## Computed band gaps for crystals of three elements

The values below are calculated with LDA in SIESTA and cover the band gaps of 8 crystals of three elements. The structures come from a prior relaxation with PBE+D3(BJ). The calculations do not produce the mean atomic mass, which follows from the chemical formula.

| crystal | structure | mean atomic mass (u) | band gap (eV) |
|---|---|---|---|
| AlB7N8 | Cm | 13 | 1.8 |
| AlBN2 | Imm2 | 16 | 2.2 |
| TiSeS | P-3m1 | 53 | 0.0 |
| Mo2SeS3 | Pm | 61 | 0.7 |
| Ga3Se2S | Cm | 67 | 0.8 |
| AlB5Sb6 | P-6m2 | 68 | 0.0 |
| NbBiC2 | P6_3mc | 81 | 0.3 |
| PtSeS | C2 | 102 | 0.0 |

Averaged over the 3 crystals that contain boron, the band gap is 1.3 eV, compared with 0.4 eV for the rest. The data show a broad trend in which the mean atomic mass is lower where the band gap is larger. Compared with TiSeS, Ga3Se2S has a larger band gap (0.8 eV against 0.0 eV) but a higher mean atomic mass (67 u against 53 u), contrary to the trend.